The table below lists the calculated Young's modulus and elastic constant C44 of 12 crystals of space group R-3m that contain tungsten. All values were obtained with PET-OMAD-S in UPET.

```
crystal   Young's modulus (GPa)  C44 (GPa)
TaWB2                    366.10      184.6
Nb2V2WC5                 388.74      182.8
Nb2WMo2                  204.04       87.9
TiW4                     247.83       92.8
RuWN2                    227.72      106.5
NbW4                     274.18      103.8
TaW6Mo                   288.67      107.7
TaW3                     263.91       97.9
TaWGe2                    94.68      106.3
Nb3W                     103.74       41.8
Rh2W2C                   328.24      103.2
WMoB4                    510.62      217.0
```

At the upper end of the Young's modulus column stands WMoB4 with 510.62 GPa. At the lower end stands TaWGe2 with 94.68 GPa. There is a general tendency for the elastic constant C44 to be higher in crystals whose Young's modulus is higher. Not every pair follows the rule. For TiW4 the Young's modulus is 247.83 GPa and for TaWGe2 it is 94.68 GPa, yet the elastic constant C44 of TiW4 (92.8 GPa) is lower than that of TaWGe2 (106.3 GPa).